For 12 films with (001) faces that contain oxygen, the table gives the electron affinity, minimum direct gap and ionisation energy, as calculated with PBEsol in VASP 6.6.1.

| crystal | crystal structure | film | electron affinity (eV) | minimum direct gap (eV) | ionisation energy (eV) |
|---|---|---|---|---|---|
| NbGaO4(001) | P2/c | 4.9 Å | 4.464 | 2.6 | 7.06 |
| ZnSiO3(001) | C2/m | 11.0 Å | 4.784 | 2.9 | 7.65 |
| Ba2ZrO4(001) | I4/mmm | 13.4 Å | 0.884 | 3.1 | 3.84 |
| LiNbO3(001) | C2/c | 9.8 Å | 3.497 | 2.8 | 6.27 |
| Mg2ZnO3(001) | C2/m | 11.3 Å | 3.673 | 2.4 | 5.63 |
| MgZn2O3(001) | Immm | 13.5 Å | 4.915 | 0.9 | 5.79 |
| GeSnO4(001) | I4_1/a | 8.0 Å | 6.621 | 1.4 | 7.87 |
| MgGeO3(001) | C2/c | 5.1 Å | 3.601 | 2.9 | 6.39 |
| SnO2(001) | rutile | 9.6 Å | 6.000 | 0.6 | 6.58 |
| Na3PS3O(001) | – | 14 Å, O at the surface | 2.502 | 2.4 | 4.88 |
| HfTiO4(001) | P2_1 | 15.2 Å | 1.688 | 2.5 | 4.17 |
| Zn3W3S4O8(001) | – | 7 Å, S at the surface | 4.958 | 1.9 | 6.81 |

Crystals with a higher ionisation energy mostly have a larger electron affinity as well. Counterexample: ZnSiO3(001) and SnO2(001). Ionisation energy: 7.65 eV and 6.58 eV. Electron affinity: 4.784 eV and 6.000 eV. So ZnSiO3(001) has the higher ionisation energy and yet the smaller electron affinity. GeSnO4(001) has the largest electron affinity in the table, 6.621 eV, and Ba2ZrO4(001) the smallest, 0.884 eV.